The table collects MACE-MPA-0 results from MACE 0.3.16 for the Young's modulus and longitudinal speed of sound of 6 crystals that contain ruthenium.

```
crystal      structure  Young's modulus (GPa)  longitudinal speed of sound (km/s)
Al2CoRu           I4mm                  293.7                                 7.0
BaSrHfRuO6       F-43m                  207.7                                 6.1
TaRu2W            Pmmm                  205.2                                 4.8
KBa3Ru2O9     P6_3/mmc                   76.6                                 4.5
PtRu3       Cu3Au type                  473.4                                 6.3
ZnNiRu2         P4/mmm                  147.6                                 5.0
```

The longitudinal speed of sound mostly increases along with the Young's modulus: a higher Young's modulus usually comes with a higher longitudinal speed of sound. The tendency does not hold for TaRu2W and ZnNiRu2. With a Young's modulus of 205.2 GPa, TaRu2W exceeds ZnNiRu2 (147.6 GPa) in this respect, but its longitudinal speed of sound of 4.8 km/s is lower than that of ZnNiRu2, which is 5.0 km/s. Of all crystals listed, PtRu3 shows the highest Young's modulus, at 473.4 GPa, while KBa3Ru2O9 shows the lowest, at 76.6 GPa.